Using SevenNet with SevenNet-l3i5, the volume per atom, density, bulk modulus and Young's modulus of 14 crystals of space group C2 that contain oxygen were calculated, and they are listed in the following table.

| crystal | volume per atom (Å³) | density (g/cm³) | bulk modulus (GPa) | Young's modulus (GPa) |
|---|---|---|---|---|
| Ti2GeO6 | 18.4 | 2.65 | 15.4 | 36 |
| RbK3Ta4O12 | 16.6 | 5.61 | 68.5 | 73 |
| Si3SnO8 | 16.5 | 2.78 | 11.3 | 42 |
| LuYGe2O7 | 14.1 | 5.58 | 125.5 | 125 |
| LaScSi2O7 | 13.1 | 4.06 | 131.8 | 146 |
| LaScNb2O8 | 12.8 | 5.36 | 128.9 | 95 |
| LuYTa2O8 | 12.3 | 8.47 | 151.4 | 178 |
| ScInSi2O7 | 12.1 | 4.08 | 152.7 | 168 |
| AlInN2O8 | 12.1 | 3.40 | 39.1 | 44 |
| Li4AlGa2InO8 | 12.0 | 3.76 | 77.2 | 92 |
| ScAlN2O8 | 11.6 | 2.72 | 26.7 | 47 |
| ScGaSi2O7 | 11.2 | 3.82 | 157.0 | 178 |
| ScAlSi2O7 | 10.7 | 3.38 | 166.4 | 190 |
| Li4ZrTiO6 | 9.7 | 3.76 | 108.7 | 150 |

Crystals with a higher Young's modulus mostly have a higher bulk modulus as well. Li4ZrTiO6 and LaScNb2O8 break the pattern. The Young's modulus is 150 GPa for Li4ZrTiO6 and 95 GPa for LaScNb2O8, yet the bulk modulus of Li4ZrTiO6, 108.7 GPa, is lower than the 128.9 GPa of LaScNb2O8. The highest Young's modulus belongs to ScAlSi2O7, at 190 GPa, while Ti2GeO6 has the lowest, at 36 GPa.